The table lists density of states near the Fermi level, change in volume per atom and distance to the site's neighbours for 7 point defects in crystals that contain carbon, all calculated at the PBE level with Quantum ESPRESSO.

```
crystal     crystal structure                                           defect  DOS within 0.4 eV of the Fermi level (states/eV per atom)  change in volume (%)  mean distance to neighbours (Å)
ZrHfCN                    R3m                       Nb-doped, cell of 28 atoms                                                       0.25                 -0.93                            2.301
CrTeC                  Pmn2_1                                          12.5% N                                                       0.42                  0.14                            2.093
TaNbCN                   P3m1  25% O, −0.5% biaxial strain in the (0001) plane                                                       0.37                  0.79                            2.283
NbSi5Ge3C3               P3m1                                          8.33% N                                                       0.31                  0.96                            2.113
TaNbC2                  P-3m1                                         16.7% Zr                                                       0.34                  1.19                            2.316
Ti3Al2W3C4              P-3m1                                         16.7% Hf                                                       0.38                  1.55                            2.223
ZrHf4C5                  R-3m                                            20% B                                                       0.18                  2.21                            2.431
```

Of all entries, CrTeC with 12.5% N has the highest density of states near the Fermi level (0.42 states/eV per atom) and ZrHf4C5 with 20% B the lowest (0.18 states/eV per atom). Sorting by density of states near the Fermi level puts the crystals roughly, but not strictly, in order of falling distance to the site's neighbours. Not every pair fits. TaNbCN with 25% O has 0.37 states/eV per atom for the density of states near the Fermi level and NbSi5Ge3C3 with 8.33% N has 0.31 states/eV per atom, but the distance to the site's neighbours of TaNbCN with 25% O (2.283 Å) is larger than that of NbSi5Ge3C3 with 8.33% N (2.113 Å).